Comparing density of states near the Fermi level and change in volume per atom across point defects in crystals that contain silicon

All values in the table are calculated results: the density of states near the Fermi level and change in volume per atom of 7 point defects in crystals that contain silicon, obtained with PBEsol in the unnamed code.

| crystal | crystal structure | defect | DOS within 0.4 eV of the Fermi level (states/eV per atom) | change in volume (%) |
|---|---|---|---|---|
| Hf3Si2 | P4/mbm | 4.17% Nb | 0.65 | −0.558 |
| Ta2Si | I4/mcm | 25% As | 0.62 | 0.916 |
| HfTiSi4 | F222 | Zr-doped, cell of 36 atoms | 0.34 | 0.297 |
| Ti2MoSi6 | C222 | W-doped, cell of 36 atoms | 0.31 | 0.009 |
| NiPdSiGe | Pm | Pb-doped, cell of 32 atoms | 0.30 | 2.449 |
| AlCo2Si2 | P-3m1 | Cu-doped, cell of 30 atoms | 0.28 | 0.997 |
| W2MoSi5Ge | Cm | In-doped, cell of 36 atoms | 0.17 | 1.286 |

Of all the crystals in the table, Hf3Si2 with 4.17% Nb has the highest density of states near the Fermi level (0.65 states/eV per atom) and In-doped W2MoSi5Ge the lowest (0.17 states/eV per atom). Most of the time, the crystals whose change in volume per atom is larger are the ones whose density of states near the Fermi level is lower. Ta2Si with 25% As and W-doped Ti2MoSi6 depart from this pattern. The change in volume per atom is larger for Ta2Si with 25% As (0.916 %) than for W-doped Ti2MoSi6 (0.009 %), yet the density of states near the Fermi level of Ta2Si with 25% As, at 0.62 states/eV per atom, is higher than the 0.31 states/eV per atom found for W-doped Ti2MoSi6.